Here we give the Fermi velocity and density of states near the Fermi level of 13 crystals of two elements. The values come from WC calculations in SIESTA. The crystal structures were relaxed beforehand with r2SCAN. The calculations do not give the mean atomic mass. We obtain it from the formula.

```
crystal	structure	mean Fermi velocity (×10⁵ m/s)	mean atomic mass (u)	DOS within 0.2 eV of the Fermi level (states/eV per atom)
CuAg	R-3m	12.63	86	0.3
AlCu	R-3m	9.69	45	0.3
NbMo	CsCl type	8.52	94	0.6
AgW3	Cu3Au type	6.26	165	0.6
Ca2N	R-3m	5.00	31	0.3
NbN	NiAs type	4.10	53	0.3
CrTe	NiAs type	3.81	90	0.4
Pt3Rh	Cu3Au type	3.42	172	1.8
YHg	CsCl type	3.27	145	1.1
CoTe	NiAs type	3.27	93	0.9
AuO2	fluorite	3.23	76	0.8
TiSe	NiAs type	2.43	63	0.7
Y2C	R-3m	2.17	63	0.9
```

Crystals with a higher Fermi velocity mostly have a lower density of states near the Fermi level. There are exceptions. Among the departures from this tendency is Pt3Rh. Its Fermi velocity of 3.42 ×10⁵ m/s exceeds the 2.43 ×10⁵ m/s of TiSe, whereas its density of states near the Fermi level (1.8 states/eV per atom) is higher than the 0.7 states/eV per atom found for TiSe. The Fermi velocity ranges from 2.17 ×10⁵ m/s for Y2C to 12.63 ×10⁵ m/s for CuAg.